This table collects the change in volume per atom and distance to the site's neighbours of 20 point defects in crystals that contain gallium. The values come from PET-OMat-S calculations carried out in UPET.

\begin{tabular}{lrrrr}
\hline
crystal & crystal structure & defect & change in volume (\%) & mean distance to neighbours (Å) \\
\hline
Al2GaInSb4 & Cm & 12.5\% Te & 1.542 & 2.867 \\
Zn2GaAgSe4 & I-42m & Pb-doped, cell of 32 atoms & 2.943 & 2.830 \\
GaCuS2 & Cm & I-doped, −1\% biaxial strain in the (10-10) plane, cell of 32 atoms & 3.119 & 2.746 \\
TaGaP & P-62m & 11.1\% As & 1.466 & 2.686 \\
GaAlP2 & R3m & Te-doped, cell of 28 atoms & 2.470 & 2.678 \\
Al2Ga2BiAs3 & Pm & 25\% Cd & 1.944 & 2.668 \\
Na2LiGaAs2 & Cmce & Ge-doped, cell of 24 atoms & 0.562 & 2.656 \\
TaGaCd2P4 & Pmm2 & Si-doped, cell of 32 atoms & 0.337 & 2.588 \\
GaCuSe2 & I-42d & 10\% Pt & 0.771 & 2.485 \\
AlGa2As3 & Cm & 25\% Zn, −1.6\% biaxial strain in the (10-10) plane & -0.318 & 2.474 \\
Ga6SbAs5 & P3m1 & Si-doped, cell of 36 atoms & 0.010 & 2.444 \\
GaP & zinc blende & Cr-doped, cell of 54 atoms & -0.020 & 2.354 \\
ScAlGa2O6 & R3 & Hg-doped, cell of 40 atoms & 4.929 & 2.354 \\
GaIn3O6 & R3 & Pb-doped, cell of 40 atoms & 1.294 & 2.332 \\
Al3Ga2P5 & R3m & 25\% Si & -0.799 & 2.314 \\
Sc2AlGaN4 & I-4 & 10\% Pb & 1.144 & 2.222 \\
GaIn3N4 & P3m1 & O-doped, cell of 32 atoms & 0.287 & 2.172 \\
AlGa2In3N6 & P3m1 & 16.7\% Zn & -2.289 & 2.050 \\
GaN & zinc blende & Si-doped, cell of 32 atoms & -1.431 & 1.799 \\
Be2Al3GaO8 & Pm & Si-doped, cell of 42 atoms & -0.722 & 1.666 \\
\hline
\end{tabular}

Of all entries, Hg-doped ScAlGa2O6 has the largest change in volume per atom, at 4.929 %. AlGa2In3N6 with 16.7% Zn has the smallest, at -2.289 %. The distance to the site's neighbours and the change in volume per atom broadly increase together across the table. The trend does not hold for TaGaP with 11.1% As against Hg-doped ScAlGa2O6. Although TaGaP with 11.1% As has a larger distance to the site's neighbours, 2.686 Å compared with 2.354 Å, its change in volume per atom of 1.466 % is smaller than the 4.929 % of Hg-doped ScAlGa2O6. Dividing the table by whether the crystals contain nitrogen gives 4 crystals with a mean change in volume per atom of -0.572 % and a remainder with a mean of 1.221 %.